For 10 crystals that contain phosphorus, the minimum optical phonon frequency and bulk modulus were calculated at the PBE level in VASP. The results are tabulated below.

```
crystal      structure  min. optical phonon at Γ (cm⁻¹)  bulk modulus (GPa)
HgSnPN            P3m1                            41.50                64.0
AlGa3Bi2P2        Amm2                            29.61                51.0
KScPBr             R3m                            69.55                33.6
MgIn2SbP        P6_3mc                            25.65                43.0
Mo2AsP          Pmc2_1                           135.32               180.2
Al3P2N           I-4m2                           128.50               103.9
TaNbP4              Cm                           157.02               157.4
Al4PN3           P-43m                           238.14               148.9
SrMg2P2          P-3m1                           123.43                54.5
Al3In2As3P2        R3m                            37.88                63.8
```

In most cases, the crystals with the higher bulk modulus also showed the higher minimum optical phonon frequency. The trend did not hold for HgSnPN compared with SrMg2P2. Although HgSnPN had the higher bulk modulus (64.0 GPa versus 54.5 GPa), its minimum optical phonon frequency (41.50 cm⁻¹) was lower than that of SrMg2P2 (123.43 cm⁻¹). Al4PN3 came out with the highest minimum optical phonon frequency, 238.14 cm⁻¹. At the other end, MgIn2SbP gave 25.65 cm⁻¹.

It was not determined here whether each crystal could actually be produced. Some existed only as calculated structures.